Each row of the table is one of 11 single layers, and the columns give the band gap, electron affinity and ionisation energy. These values were obtained by calculation with HSE06 in VASP. The geometry of each crystal comes from an earlier relaxation with LDA, a separate method.

\begin{tabular}{lrrr}
\hline
crystal & band gap (eV) & electron affinity (eV) & ionisation energy (eV) \\
\hline
GeSe & 1.2 & 3.146 & 4.35 \\
Hf4Se5S3 & 1.2 & 4.888 & 6.11 \\
Bi2Se3 & 1.5 & 4.808 & 6.28 \\
Bi2Te3 & 1.5 & 4.182 & 5.67 \\
Sn2Se3S & 1.5 & 5.049 & 6.57 \\
WMoTe4 & 1.7 & 3.384 & 5.11 \\
Bi2S3 & 1.7 & 5.035 & 6.78 \\
MnSnP2Se4S2 & 1.8 & 3.733 & 5.56 \\
CrSBr & 2.0 & 4.792 & 6.83 \\
GaSBr & 2.4 & 4.431 & 6.85 \\
TiO2 & 4.5 & 4.933 & 9.39 \\
\hline
\end{tabular}

The largest electron affinity belongs to Sn2Se3S (5.049 eV), the smallest to GeSe (3.146 eV). In this table, electron affinity and ionisation energy tend to move in the same direction, with a larger electron affinity in most cases pairing with a higher ionisation energy. The trend breaks for Hf4Se5S3 and GaSBr: Hf4Se5S3 has a larger electron affinity (4.888 eV, against 4.431 eV for GaSBr), but the ionisation energy of Hf4Se5S3 is lower, at 6.11 eV against 6.85 eV. Sn2Se3S and CrSBr break the trend as well: Sn2Se3S has the larger electron affinity (5.049 eV against 4.792 eV), yet its ionisation energy of 6.57 eV is lower than the 6.83 eV of CrSBr. For Hf4Se5S3, the electron affinity is 4.888 eV and the ionisation energy is 6.11 eV. For TiO2, the electron affinity is 4.933 eV, close to that of Hf4Se5S3, but the ionisation energy is 9.39 eV.